## Drude plasma energy and Fermi velocity across crystals that contain tantalum

We worked through 10 crystals that contain tantalum in VASP, computing the Drude plasma energy and Fermi velocity of each with PBE, and the results went into the table below.

```
crystal   structure  Drude plasma energy (eV)  mean Fermi velocity (×10⁵ m/s)
TaNb3         Fm-3m                       8.8                             5.2
HfTaC2       P4/mmm                       6.5                             7.9
TaWC           P3m1                       5.6                             6.6
TaRe         P4/nmm                       4.8                             3.6
Ta2AlCu        Pmmm                       4.7                             3.9
TiTaCo2      P4/mmm                       4.5                             2.7
TaNbCo2      P4/mmm                       4.4                             3.1
TiTaGe2        R-3m                       4.1                             4.0
TaCoPtRu       P4mm                       4.1                             2.3
TaVN2          P3m1                       2.7                             2.5
```

Looking down the Fermi velocity column, HfTaC2 came out on top with 7.9 ×10⁵ m/s, while TaCoPtRu was at the other end with 2.3 ×10⁵ m/s. We saw Fermi velocity follow Drude plasma energy in the main, so that a higher Drude plasma energy usually went with a higher Fermi velocity. Take TiTaCo2 and TiTaGe2. TiTaCo2 had a higher Drude plasma energy (4.5 eV vs. 4.1 eV) but a lower Fermi velocity (2.7 ×10⁵ m/s vs. 4.0 ×10⁵ m/s), which went against the trend. When we split the table, the 3 crystals that contain cobalt averaged a Fermi velocity of 2.7 ×10⁵ m/s and the rest one of 4.8 ×10⁵ m/s.